PBEsol calculations performed in GPAW 26.7.0 provide the defect formation energy, maximum shift of a host atom and outward shift of the neighbours of the 12 point defects in crystals that contain indium collected here.

```
crystal      crystal structure                                                                                     defect  defect formation energy (eV)  max. shift of a host atom (Å)  mean outward shift of neighbours (Å)
Y3InC                    Pm-3m                                                         Y-on-In antisite, cell of 35 atoms                           3.8                          0.076                                   0.1
AlGaIn2As4                 R3m                                Al-on-As antisite (next to 1 Ga and 3 In), cell of 32 atoms                           2.0                          0.090                                   0.0
Zn2In2S5                     –                                          Zn vacancy (site 2 of 2), sheet, cell of 35 atoms                           1.0                          0.259                                  -0.1
InCuSe2                  I-42d                                                               Cu vacancy, cell of 31 atoms                           0.4                          0.117                                  -0.1
In2AsP                      Pm                                                 As vacancy (site 2 of 3), cell of 23 atoms                           2.3                          0.682                                  -0.2
AlIn2SbP2                 Imm2                                        P vacancy (next to 2 Al and 2 In), cell of 29 atoms                           2.9                          0.629                                  -0.3
LaLu2Ga4In5               Pmm2                                                 In vacancy (site 2 of 5), cell of 23 atoms                           1.0                          0.534                                  -0.1
In4AsP3                    R3m  As-on-In antisite (site 2 of 4), +1% biaxial strain in the (0001) plane, cell of 32 atoms                           1.8                          0.125                                   0.0
AlInAsP                   Pmm2                                                        Al-on-As antisite, cell of 32 atoms                           3.0                          0.315                                   0.0
Ga2InAu2              P6_3/mmc                                                        Ga-on-In antisite, cell of 30 atoms                           0.1                          0.094                                  -0.1
Ga5InAs6                  P31m                                          In-on-Ga antisite (site 2 of 2), cell of 36 atoms                           0.4                          0.132                                   0.1
GaInSeS                      –                                                        Se vacancy, sheet, cell of 35 atoms                           2.8                          0.335                                  -0.3
```

The maximum shift of a host atom ranges from 0.076 Å for the Y-on-In antisite in Y3InC to 0.682 Å for the As vacancy in In2AsP. Maximum shift of a host atom and outward shift of the neighbours are negatively correlated in this set: crystals whose maximum shift of a host atom is larger mostly have a smaller outward shift of the neighbours. Compared with the Cu vacancy in InCuSe2, the Al-on-As antisite in AlInAsP combines a larger maximum shift of a host atom (0.315 Å versus 0.117 Å) with a larger outward shift of the neighbours (0.0 Å versus -0.1 Å), contrary to the tendency stated above. The tendency is also not followed by the In-on-Ga antisite in Ga5InAs6 relative to the Ga-on-In antisite in Ga2InAu2. The maximum shift of a host atom is larger for the In-on-Ga antisite in Ga5InAs6 (0.132 Å) than for the Ga-on-In antisite in Ga2InAu2 (0.094 Å), whereas the outward shift of the neighbours is larger for the In-on-Ga antisite in Ga5InAs6 (0.1 Å) than for the Ga-on-In antisite in Ga2InAu2 (-0.1 Å). Separating the 4 crystals that contain phosphorus from the others gives mean maximum shifts of a host atom of 0.438 Å and 0.205 Å, respectively.

All defects considered are neutral. Their energies are given for exchange of atoms with the pure elements.